### Net spin moment per atom and degree of spin polarisation near the Fermi level of crystals that contain boron: calculated values

The net spin moment per atom and degree of spin polarisation near the Fermi level of 10 crystals that contain boron have been calculated with LDA (VWN), using FLEUR. The results are collected in the following table. The crystal structures had been relaxed with PBEsol before these calculations were made.

```
crystal,structure,net moment per atom (μB),degree of spin polarisation (%)
GdCo3B2,P6/mmm,1.157,1.99
Mn2GaB,Pmn2_1,0.876,0.45
FeCoB,Fmmm,0.847,21.35
MnB,Pnma,0.817,27.90
Mn2GeB,Pmn2_1,0.723,8.19
FeNiB,Ima2,0.628,33.72
FeB,Pnma,0.538,77.47
FeNiB,Fmmm,0.436,15.52
Fe2MoB4,Immm,0.185,57.74
CrB2,P6/mmm,0.116,39.54
```

Of all entries, GdCo3B2 has the largest net spin moment per atom, at 1.157 μB, while CrB2 has the smallest, at 0.116 μB. Where the net spin moment per atom is larger, the degree of spin polarisation near the Fermi level is mostly lower. An exception is found in FeCoB and Mn2GeB: the net spin moment per atom of FeCoB is larger (0.847 μB against 0.723 μB), yet its degree of spin polarisation near the Fermi level is higher (21.35 % against 8.19 %).